**Films that contain aluminium compared by ionisation energy, band gap and electron affinity**

Below, ionisation energy, band gap and electron affinity for 9 films that contain aluminium. All of it was calculated in VASP at the HSE06 level. Before these calculations, the structures had been relaxed with PBE.

| crystal | crystal structure | film | ionisation energy (eV) | band gap (eV) | electron affinity (eV) |
|---|---|---|---|---|---|
| ScAlN2(11-20) | – | 9 Å, Al at the surface | 4.42 | 2.18 | 2.2 |
| MgAl2N2(11-20) | R-3m | 9.1 Å | 4.39 | 1.49 | 2.9 |
| AlInBiSb(11-20) | R3m | 4.6 Å | 5.10 | 1.58 | 3.5 |
| AlGa2N3(11-20) | P3m1 | 6.4 Å | 6.54 | 2.97 | 3.6 |
| Al2AsP(11-20) | P3m1 | 9.9 Å | 6.02 | 2.36 | 3.7 |
| AlIn4As2P3(11-20) | R3m | 8.4 Å | 5.62 | 1.89 | 3.7 |
| AlBAs2(11-20) | R3m | 3.7 Å | 5.97 | 2.22 | 3.7 |
| Al2BAs3(11-20) | P3m1 | 7.7 Å | 5.61 | 1.52 | 4.1 |
| AlP(110) | zinc blende | 9.7 Å | 6.22 | 1.72 | 4.5 |

The largest band gap belongs to AlGa2N3(11-20), at 2.97 eV, and the smallest band gap to MgAl2N2(11-20), at 1.49 eV. On the whole, the crystals with a larger band gap are also the ones with a higher ionisation energy. The trend fails for ScAlN2(11-20) and Al2BAs3(11-20). ScAlN2(11-20) leads in band gap, 2.18 eV to 1.52 eV, and yet its ionisation energy of 4.42 eV is lower than the 5.61 eV of Al2BAs3(11-20). With band gap values of 2.18 eV and 2.22 eV, ScAlN2(11-20) and AlBAs2(11-20) are close. Their ionisation energies, 4.42 eV and 5.97 eV, are far apart.